Computed values for crystals of three elements: elastic constant C33, shear modulus and elastic constant C12

What follows is a table of 14 crystals of three elements. The elastic constant C33, shear modulus and elastic constant C12 given for each were calculated in UPET 0.3.1 with PET-OMat-S.

\begin{tabular}{lrrrr}
\hline
crystal & structure & C33 (GPa) & shear modulus (GPa) & C12 (GPa) \\
\hline
ZrWN2 & P6\_3/mmc & 633.0 & 179.3 & 170.7 \\
TaWC2 & P4/mmm & 687.0 & 166.4 & 287.1 \\
Ta3Al4C6 & R-3m & 401.6 & 134.9 & 146.9 \\
MgFe2B2 & I4/mmm & 349.8 & 87.2 & 192.1 \\
Ru4GeP & P4mm & 491.4 & 86.2 & 143.5 \\
MnGa2Ru & P4/mmm & 162.5 & 47.0 & 77.4 \\
Al2TlP3 & I-4m2 & 97.7 & 37.3 & 29.8 \\
Ti6GaPb & P-6m2 & 192.8 & 35.0 & 108.8 \\
Al4NiCu3 & P4/mmm & 125.7 & 31.8 & 122.6 \\
InCu2Au & P4/mmm & 115.2 & 29.5 & 86.8 \\
VCrTe3 & R-3 & 75.4 & 23.3 & 41.8 \\
MnPtF6 & R-3 & 60.5 & 19.1 & -3.5 \\
HgCdTe2 & R3m & 58.4 & 13.5 & 24.3 \\
KCo2Hg9 & P6/mmm & 41.6 & 11.0 & 35.7 \\
\hline
\end{tabular}

The shear modulus spans a range from 11.0 GPa for KCo2Hg9 up to 179.3 GPa for ZrWN2. The elastic constant C33 tends to follow the shear modulus. Crystals whose shear modulus is higher mostly show a higher elastic constant C33, though not in every case. Al2TlP3 is an exception: its shear modulus is higher than that of Al4NiCu3 (37.3 GPa against 31.8 GPa), yet its elastic constant C33 is lower, 97.7 GPa against 125.7 GPa.